I have now computed volume per atom and density for 20 crystals of space group I-4 that contain selenium with MACE-MPA-0, running MACE, and the results are collected in the following table. Mean atomic masses follow from the formulas alone. They are not output of the calculations.

```
crystal      volume per atom (Å³)  density (g/cm³)  mean atomic mass (u)
ZnAl2Se4                    24.91             4.14                    62
ZnCu2SiSe4                  21.89             5.09                    67
CaCu2GeSe4                  25.13             4.59                    69
ZnCu2GeSe4                  22.62             5.33                    73
CdCu2SiSe4                  23.37             5.18                    73
NaGa2AgSe4                  26.69             4.56                    73
ZnGa2Se4                    25.35             4.87                    74
SiSnSe4                     30.34             4.22                    77
Ga2CuAgSe4                  24.22             5.37                    78
GaInCu2Se4                  24.05             5.42                    78
AlGaAg2Se4                  25.60             5.10                    79
MgAg2GeSe4                  26.69             4.89                    79
Al2CuAuSe4                  23.61             5.54                    79
CdCuAgGeSe4                 25.62             5.45                    84
BeCd4Se5                    26.95             5.26                    85
ZnIn2Se4                    28.55             5.08                    87
InAgGeSe4                   27.62             5.25                    87
CdCuAgSnSe4                 27.15             5.49                    90
GaAuGeSe4                   25.89             6.00                    94
MgHg4Te4Se                  35.30             6.66                   142
```

Broadly, a crystal with a larger volume per atom also has a higher mean atomic mass in these results. The trend does not hold for NaGa2AgSe4 and Al2CuAuSe4. Although the volume per atom of NaGa2AgSe4 is larger (26.69 Å³ compared with 23.61 Å³), its mean atomic mass of 73 u is lower than the 79 u of Al2CuAuSe4. The same kind of exception appears for SiSnSe4 and GaAuGeSe4. With 30.34 Å³, the volume per atom of SiSnSe4 is larger than the 25.89 Å³ of GaAuGeSe4, yet the mean atomic mass of SiSnSe4, 77 u, is lower than that of GaAuGeSe4, 94 u. Replacing one element by the members below it in its group raises the volume per atom at every step: ZnAl2Se4 24.91 Å³, ZnGa2Se4 25.35 Å³, ZnIn2Se4 28.55 Å³. For the 9 entries that contain copper, I get a mean volume per atom of 24.18 Å³. The other crystals give a mean of 27.63 Å³.